This entry recorded the electron affinity and ionisation energy of 12 films that contain phosphorus. All values were calculated at the LAK level with VASP. Structural relaxation had been carried out earlier with a different method, PBEsol.

```
crystal         crystal structure                    film  electron affinity (eV)  ionisation energy (eV)
BeSiP2(11-20)                   –  11 Å, P at the surface                    5.05                    5.60
BP(110)               zinc blende                   8.0 Å                    4.99                    6.00
Ga2InSb2P(010)               Imm2                   8.6 Å                    4.11                    4.56
Al2GaP3(010)                    –  12 Å, P at the surface                    4.07                    5.98
Mg3P2(10-11)                P-3m1                  12.5 Å                    3.93                    5.89
NbP(110)                   I4_1md                   8.2 Å                    3.87                    3.95
AlIn4P5(11-20)                R3m                   8.2 Å                    3.84                    5.73
AgPS3(010)                   C2/m                   6.7 Å                    3.73                    5.97
Al2SbP(11-20)                P3m1                  12.3 Å                    3.70                    4.96
AlP(10-10)               wurtzite                  10.0 Å                    3.67                    6.11
Al2GaInP4(010)                 Cm                   3.9 Å                    3.60                    6.11
In2SbP(110)                     –  8 Å, Sb at the surface                    3.57                    4.36
```

The electron affinity ranged from 3.57 eV for In2SbP(110) to 5.05 eV for BeSiP2(11-20). Sorting the crystals by electron affinity left their values of ionisation energy without any clear pattern. Ga2InSb2P(010) and Al2GaP3(010) had nearly the same electron affinity, 4.11 eV and 4.07 eV, but clearly different values of ionisation energy, 4.56 eV and 5.98 eV.